# Calculated density, mean nearest-neighbour distance and formation energy for crystals that contain antimony

Using SIESTA with PBE+D3, we computed the density, mean nearest-neighbour distance and formation energy of 13 crystals that contain antimony. The table gives the values. The mean atomic mass in the table was taken from the formula, not calculated.

| crystal | mean atomic mass (u) | density (g/cm³) | mean nearest-neighbour distance (Å) | formation energy (eV/atom) |
|---|---|---|---|---|
| Ga5SbAs4 (Cm) | 77.0 | 5.141 | 2.5050 | −0.3157 |
| Ga2InSb2P (P3m1) | 88.1 | 5.120 | 2.5666 | −0.1949 |
| AlGa4Sb5 (I-4) | 91.5 | 5.098 | 2.6842 | −0.1749 |
| Al3GaSb4 (P-43m) | 79.7 | 4.437 | 2.6853 | −0.1758 |
| AlGaInSb3 (Cm) | 96.1 | 5.016 | 2.7134 | −0.1354 |
| GaInSb2 (Ima2) | 107.0 | 5.398 | 2.7367 | −0.1340 |
| GaInSb2 (F-43m) | 107.0 | 5.392 | 2.7443 | −0.1309 |
| In3Sb3Te8Se (Cm) | 120.6 | 6.331 | 2.9594 | −0.2546 |
| Bi2Sb2Te4SeS (Cm) | 128.3 | 6.696 | 2.9986 | −0.2505 |
| BiSbTe2Se (Cm) | 133.0 | 6.827 | 3.0195 | −0.2551 |
| BiSbTe2Se (P2_1/m) | 133.0 | 6.964 | 3.0274 | −0.2667 |
| BiSbTe3 (C2/m) | 142.7 | 6.931 | 3.0808 | −0.1967 |
| Cs2AgSbI6 (P4/mmm) | 125.7 | 4.667 | 3.2388 | −1.2034 |

As a tendency, a higher mean atomic mass went with a larger mean nearest-neighbour distance in this table. Comparing BiSbTe2Se (Cm) with Cs2AgSbI6 gave an exception. BiSbTe2Se (Cm) had a higher mean atomic mass, 133.0 u against 125.7 u, and still a mean nearest-neighbour distance that was smaller, 3.0195 Å against 3.2388 Å. Cs2AgSbI6 came out with the largest mean nearest-neighbour distance, 3.2388 Å, while Ga5SbAs4 had the smallest mean nearest-neighbour distance, 2.5050 Å.